# Calculated distance to the site's neighbours, maximum gap near the Fermi level and substitution energy of point defects in crystals that contain germanium

Here we consider 10 point defects in crystals that contain germanium and report their distance to the site's neighbours, maximum gap near the Fermi level and substitution energy, which were calculated at the PBEsol level with the unnamed code.

```
crystal     crystal structure                      defect  mean distance to neighbours (Å)  max. gap near the Fermi level (eV)  substitution energy (eV)
BeCdGe2As4                I-4  Al-doped, cell of 40 atoms                            2.467                                0.32                      -0.3
Si3Ge                   P-4m2   P-doped, cell of 32 atoms                            2.337                                0.27                       0.2
MgCoGeO4                 Imma  Sn-doped, cell of 28 atoms                            2.072                                0.74                       0.5
GeO2                 P4_2/mnm   P-doped, cell of 48 atoms                            1.756                                1.35                       1.1
MgGeN2                 Pna2_1  Sn-doped, cell of 32 atoms                            2.044                                2.44                       1.2
MgGeP2                  I-42d  Cu-doped, cell of 40 atoms                            2.302                                1.01                       1.5
Sr2GeS4                P2_1/m  Lu-doped, cell of 28 atoms                            2.843                                1.07                       1.6
Si5GeN8                    Pm   C-doped, cell of 42 atoms                            1.812                                2.99                       3.6
HfGeO4                 I4_1/a   N-doped, cell of 24 atoms                            1.825                                2.87                       4.8
Si3Ge3N8                   Cc  Se-doped, cell of 28 atoms                            2.263                                1.46                       5.7
```

A larger maximum gap near the Fermi level generally goes along with a smaller distance to the site's neighbours in this set. Not every pair follows this pattern. Although Sn-doped MgGeN2 has a larger maximum gap near the Fermi level than P-doped GeO2, 2.44 eV versus 1.35 eV, its distance to the site's neighbours of 2.044 Å is larger than that of P-doped GeO2, which is 1.756 Å. The distance to the site's neighbours ranges from 1.756 Å for P-doped GeO2 to 2.843 Å for Lu-doped Sr2GeS4. If we separate the 3 crystals that contain oxygen from the rest, their mean distance to the site's neighbours is 1.884 Å, against 2.295 Å for the others.

The defect energies are for neutral defects, with atoms exchanged with the pure elements.